Calculated maximum zone-centre phonon frequency without LO shift, minimum optical phonon frequency and volume per atom of crystals of space group P312

This table holds 11 crystals of space group P312. The maximum zone-centre phonon frequency without LO shift, minimum optical phonon frequency and volume per atom shown for each were calculated with SevenNet-l3i5 in SevenNet.

| crystal | max. phonon at Γ, no LO shift (cm⁻¹) | min. optical phonon at Γ (cm⁻¹) | volume per atom (Å³) |
|---|---|---|---|
| BaNaVF6 | 503.2 | 46.67 | 17.27 |
| NbAl10W | 323.1 | 85.64 | 15.76 |
| TaAl10W | 324.6 | 75.20 | 15.71 |
| Al10WMo | 338.7 | 76.94 | 15.47 |
| CrAl10W | 361.7 | 90.13 | 15.20 |
| LaTiBiO6 | 611.5 | 77.07 | 14.74 |
| SrMnWO6 | 738.3 | 103.90 | 13.89 |
| GaBiTeO6 | 667.2 | 95.09 | 13.27 |
| LaTiAsO6 | 662.3 | 97.42 | 12.94 |
| LiNiBrO6 | 633.9 | 78.95 | 10.84 |
| LiNiClO6 | 607.6 | -311.20 | 10.37 |

I see a tendency for maximum zone-centre phonon frequency without LO shift and volume per atom to move in opposite directions, with some exceptions. Compare SrMnWO6 with LiNiClO6: with maximum zone-centre phonon frequency without LO shift values of 738.3 cm⁻¹ and 607.6 cm⁻¹, the maximum zone-centre phonon frequency without LO shift of SrMnWO6 is higher. Its volume per atom, however, is larger, at 13.89 Å³ against 10.37 Å³. The 6 crystals that contain oxygen have a mean volume per atom of 12.68 Å³. For the others the mean is 15.88 Å³. Compare LaTiBiO6 and LiNiClO6: almost equal in maximum zone-centre phonon frequency without LO shift, at 611.5 cm⁻¹ and 607.6 cm⁻¹, yet far apart in volume per atom, at 14.74 Å³ and 10.37 Å³.

A word on reading the phonon frequencies below: any negative value is really an imaginary frequency shown with a minus sign. Such a frequency means that the structure is not stable in this form.